### Results for crystals of space group F-43m: band gaps

For 13 crystals of space group F-43m, the band gaps were calculated with PBE0, using VASP 6.6.1. The values are collected below. These values rest on structures relaxed earlier with PBEsol. Mean atomic masses are given for comparison. They follow from the formula and are not an output of the calculations.

| crystal | band gap (eV) | mean atomic mass (u) |
|---|---|---|
| CsRbTlSbCl6 | 2.48 | 76 |
| KSrHfBiO6 | 3.81 | 61 |
| BaNaCeAsO6 | 4.40 | 47 |
| BaNaCeSbO6 | 4.77 | 52 |
| SnSiO4 | 5.63 | 35 |
| CsRbYTlCl6 | 5.68 | 72 |
| TiSiO4 | 6.64 | 23 |
| TiGeO4 | 6.84 | 31 |
| HfSiO4 | 7.10 | 45 |
| ZrSiO4 | 7.16 | 31 |
| Mg4TiSiO8 | 7.26 | 22 |
| SiCO4 | 8.32 | 17 |
| CsRbNaScF6 | 10.26 | 40 |

As a tendency, the crystals with the larger band gaps are those with the lower mean atomic masses, with some exceptions. Compare CsRbNaScF6 and TiSiO4: the band gap is 10.26 eV for CsRbNaScF6 and 6.64 eV for TiSiO4, while the mean atomic mass is 40 u and 23 u. So here the larger band gap goes with the higher mean atomic mass. A similar band gap does not mean a similar mean atomic mass: SnSiO4 and CsRbYTlCl6 have band gaps of 5.63 eV and 5.68 eV but mean atomic masses of 35 u and 72 u. The band gap ranges from 2.48 eV for CsRbTlSbCl6 up to 10.26 eV for CsRbNaScF6.